## Mean nearest-neighbour distance and density for a set of crystals of three elements

Below are the mean nearest-neighbour distance and density of 11 crystals of three elements. The values are results of PBEsol calculations carried out with GPAW. Values of the mean atomic mass follow from the composition and were not obtained from the calculations.

```json
[
  {"crystal": "CdRe3Ge2", "structure": "P6/mmm", "mean nearest-neighbour distance (Å)": 2.6190, "density (g/cm³)": 12.78, "mean atomic mass (u)": 136},
  {"crystal": "YCuO2", "structure": "R-3m", "mean nearest-neighbour distance (Å)": 1.9288, "density (g/cm³)": 5.09, "mean atomic mass (u)": 46},
  {"crystal": "In2CoNi2", "structure": "P3m1", "mean nearest-neighbour distance (Å)": 2.4583, "density (g/cm³)": 8.81, "mean atomic mass (u)": 81},
  {"crystal": "TiPO4", "structure": "Cmcm", "mean nearest-neighbour distance (Å)": 1.6199, "density (g/cm³)": 3.70, "mean atomic mass (u)": 24},
  {"crystal": "Cs2HgSe", "structure": "Heusler", "mean nearest-neighbour distance (Å)": 3.6620, "density (g/cm³)": 5.99, "mean atomic mass (u)": 136},
  {"crystal": "SiGe2Sn", "structure": "P31m", "mean nearest-neighbour distance (Å)": 2.4592, "density (g/cm³)": 4.87, "mean atomic mass (u)": 73},
  {"crystal": "CuAgBr2", "structure": "R3m", "mean nearest-neighbour distance (Å)": 2.4772, "density (g/cm³)": 5.47, "mean atomic mass (u)": 83},
  {"crystal": "Pd4SiGe3", "structure": "Pm", "mean nearest-neighbour distance (Å)": 2.4699, "density (g/cm³)": 8.97, "mean atomic mass (u)": 84},
  {"crystal": "Al3InAs4", "structure": "Amm2", "mean nearest-neighbour distance (Å)": 2.4771, "density (g/cm³)": 4.26, "mean atomic mass (u)": 62},
  {"crystal": "Be2TeSe", "structure": "P-4m2", "mean nearest-neighbour distance (Å)": 2.2994, "density (g/cm³)": 4.79, "mean atomic mass (u)": 56},
  {"crystal": "LiAuIr", "structure": "Imma", "mean nearest-neighbour distance (Å)": 2.6806, "density (g/cm³)": 12.62, "mean atomic mass (u)": 132}
]
```

The mean atomic mass and the mean nearest-neighbour distance tend to increase together: crystals with a higher mean atomic mass mostly have a larger mean nearest-neighbour distance. In2CoNi2 has a higher mean atomic mass than Al3InAs4 (81 u against 62 u), but its mean nearest-neighbour distance is smaller (2.4583 Å against 2.4771 Å).